A table of minimum optical phonon frequency and density of states near the Fermi level for crystals that contain aluminium

Calculated minimum optical phonon frequency and density of states near the Fermi level are given for 8 crystals that contain aluminium, using GAM as implemented in VASP. No calculation enters the mean atomic mass, which is fixed by the formula.

| crystal | structure | min. optical phonon at Γ (cm⁻¹) | mean atomic mass (u) | DOS within 0.2 eV of the Fermi level (states/eV per atom) |
|---|---|---|---|---|
| AlCuRu2 | Heusler | 171 | 73.2 | 1.346 |
| Al2NiRh | Heusler | 182 | 53.9 | 0.628 |
| Al2CoNi | Heusler | 213 | 42.9 | 0.536 |
| NbAl3Ni2 | P4/mmm | 138 | 48.5 | 0.405 |
| AlCuPd2 | I4/mmm | 141 | 75.8 | 0.388 |
| TaAl3Ni2 | P4/mmm | 116 | 63.2 | 0.388 |
| Al2NiAg | Heusler | 143 | 55.1 | 0.238 |
| AlCuPt2 | I4/mmm | 109 | 120.2 | 0.223 |

We find the lowest minimum optical phonon frequency for AlCuPt2, 109 cm⁻¹, and the highest for Al2CoNi, 213 cm⁻¹. Where the density of states near the Fermi level is higher, the minimum optical phonon frequency is usually higher too. Compared with Al2CoNi, AlCuRu2 has a higher density of states near the Fermi level (1.346 states/eV per atom versus 0.536 states/eV per atom) and yet a lower minimum optical phonon frequency (171 cm⁻¹ versus 213 cm⁻¹).